## Lattice parameter a, density and effective hole mass of crystals of space group I-42d

Here are lattice parameter a, density and effective hole mass for 9 crystals of space group I-42d. Every value was calculated with r2SCAN+D3(BJ), using the unnamed plane-wave code.

| crystal | a (Å) | density (g/cm³) | hole mass (mₑ) |
|---|---|---|---|
| Hf2GeN4 | 7.316 | 9.13 | 0.86 |
| Lu2GeTe | 6.515 | 6.53 | 0.61 |
| MgHgTe2 | 6.460 | 5.87 | 0.27 |
| Hf2InPt2Sb | 6.316 | 12.92 | 0.40 |
| Hf2AlPt2Sb | 6.241 | 12.25 | 0.53 |
| CdSnP2 | 5.903 | 4.84 | 0.16 |
| ZnGeP2 | 5.419 | 4.24 | 0.21 |
| BeSnP2 | 5.380 | 4.03 | 0.24 |
| AuBS2 | 5.328 | 7.15 | 0.65 |

- Mostly, the crystals with a higher density also show a larger effective hole mass.
- Not every crystal follows the trend. For Hf2InPt2Sb the density is 12.92 g/cm³, higher than the 7.15 g/cm³ of AuBS2, and still its effective hole mass (0.40 mₑ) is smaller than that of AuBS2 (0.65 mₑ).
- Another case that goes against the trend is CdSnP2 versus BeSnP2. CdSnP2 has the higher density (4.84 g/cm³ against 4.03 g/cm³), yet its effective hole mass of 0.16 mₑ is smaller than the 0.24 mₑ of BeSnP2.
- Averaged over the 3 crystals that contain phosphorus, the effective hole mass is 0.20 mₑ, compared with 0.55 mₑ for the rest.